Maximum gap near the Fermi level and distance to the site's neighbours of point defects in crystals that contain sulfur

The values in the table were obtained from GFN1-xTB calculations in tblite and cover the maximum gap near the Fermi level and distance to the site's neighbours of 9 point defects in crystals that contain sulfur.

| crystal | crystal structure | defect | max. gap near the Fermi level (eV) | mean distance to neighbours (Å) |
|---|---|---|---|---|
| W3MoS8 | P-6m2 | Sc-doped, cell of 48 atoms | 0.2 | 2.43 |
| W2Se3S | C2/m | 8.33% Cl | 0.4 | 2.54 |
| Mo3TeSe4S | Cm | Sb-doped, cell of 27 atoms | 0.4 | 2.75 |
| TiSeS | – | Bi-doped, sheet, cell of 36 atoms | 0.5 | 3.06 |
| WMoSe3S | Cm | P-doped, cell of 24 atoms | 0.8 | 2.46 |
| WSeS | P-3m1 | 12.5% P | 1.0 | 2.44 |
| MoSeS | – | Cl-doped, sheet, cell of 36 atoms | 1.4 | 2.75 |
| W3SeS5 | Cm | Ta-doped, cell of 27 atoms | 1.6 | 2.46 |
| W3Se2S4 | – | 12.5% Sb, sheet | 1.7 | 2.71 |

The maximum gap near the Fermi level did not follow the distance to the site's neighbours in any clear way across these crystals. Of the crystals in the table, W3Se2S4 with 12.5% Sb had the largest maximum gap near the Fermi level, at 1.7 eV, and Sc-doped W3MoS8 the smallest maximum gap near the Fermi level, at 0.2 eV.